VASP calculations at the PBE level gave the maximum gap near the Fermi level and defect formation energy of 12 point defects in crystals that contain molybdenum shown in the table.

| crystal | crystal structure | defect | max. gap near the Fermi level (eV) | defect formation energy (eV) |
|---|---|---|---|---|
| MoPBr | – | P vacancy, sheet, cell of 35 atoms | 0.225 | 1.9 |
| Cr2MoSi6 | C222 | Cr-on-Mo antisite, cell of 36 atoms | 0.227 | 0.2 |
| W3MoO12 | Pmm2 | O vacancy (site 1 of 5), cell of 31 atoms | 0.585 | 3.1 |
| WMo2Se4S2 | – | W-on-Se antisite (next to 1 Mo and 2 W), sheet, cell of 27 atoms | 0.671 | 6.2 |
| MoTe2 | – | Te vacancy, sheet, cell of 35 atoms | 0.828 | 2.4 |
| KAlMo2O8 | P-3m1 | Mo vacancy, cell of 35 atoms | 0.887 | 12.1 |
| MoTeSe | – | Te-on-Se antisite, sheet, cell of 36 atoms | 1.272 | 0.5 |
| Mo3Se2S4 | – | S-on-Se antisite, sheet, cell of 36 atoms | 1.582 | -0.3 |
| WMoS4 | – | W-on-Mo antisite, sheet, cell of 36 atoms | 1.699 | 0.2 |
| CdMoSnO6 | P312 | H interstitial, cell of 28 atoms | 1.851 | -0.8 |
| Li2ZrMoO6 | R3 | Zr-on-Mo antisite, cell of 40 atoms | 2.703 | 0.7 |
| MgMoH2O5 | P-1 | Mg vacancy, cell of 35 atoms | 3.448 | 8.2 |

The maximum gap near the Fermi level ranges from 0.225 eV for the P vacancy in MoPBr to 3.448 eV for the Mg vacancy in MgMoH2O5. Comparing the defect formation energy with the maximum gap near the Fermi level for these crystals gives no clear relation. Of the crystals in the table, 5 contain oxygen. Their mean maximum gap near the Fermi level is 1.895 eV, while that of the others is 0.929 eV. All defects are taken as neutral. Their energies refer to atoms exchanged with the pure elements.